The table below lists the elastic constant C12, shear modulus, elastic constant C33 and mean nearest-neighbour distance of 15 crystals of space group I-4m2 that contain nitrogen, all calculated with PBEsol in Quantum ESPRESSO 7.5.

\begin{tabular}{lrrrr}
\hline
crystal & C12 (GPa) & shear modulus (GPa) & C33 (GPa) & mean nearest-neighbour distance (Å) \\
\hline
AlB2N3 & 40.3 & 222 & 606 & 1.645 \\
AlGa2As2N & 45.5 & 46 & 132 & 2.246 \\
InB2PN2 & 48.7 & 118 & 381 & 1.818 \\
Al3As2N & 55.8 & 47 & 111 & 2.213 \\
AlGa2PN2 & 57.2 & 77 & 177 & 2.017 \\
Al3P2N & 57.3 & 54 & 129 & 2.162 \\
YGa2N3 & 60.7 & 34 & 204 & 2.022 \\
Ga2InN3 & 60.8 & 82 & 235 & 1.991 \\
Al2InN3 & 61.2 & 88 & 234 & 1.947 \\
Al2GaAs2N & 61.9 & 49 & 109 & 2.209 \\
Al3PN2 & 62.4 & 71 & 166 & 2.001 \\
ScGa2N3 & 64.1 & 63 & 232 & 1.984 \\
Al2InAs2N & 70.9 & 35 & 92 & 2.254 \\
YSc2InN4 & 109.2 & 126 & 344 & 2.237 \\
HfBN2Cl & 148.0 & 32 & 304 & 1.785 \\
\hline
\end{tabular}

The largest mean nearest-neighbour distance in the table belongs to Al2InAs2N (2.254 Å), and the smallest to AlB2N3 (1.645 Å). By and large, the elastic constant C33 falls as the mean nearest-neighbour distance rises. Crystals whose mean nearest-neighbour distance is larger tend to have an elastic constant C33 that is lower. Compare YSc2InN4 and Al3PN2. Although YSc2InN4 has the larger mean nearest-neighbour distance (2.237 Å, with 2.001 Å for Al3PN2), its elastic constant C33 is higher, at 344 GPa against 166 GPa. Mean nearest-neighbour distance hardly separates Al2InAs2N from YSc2InN4 (2.254 Å and 2.237 Å), whereas elastic constant C33 does so clearly (92 GPa and 344 GPa).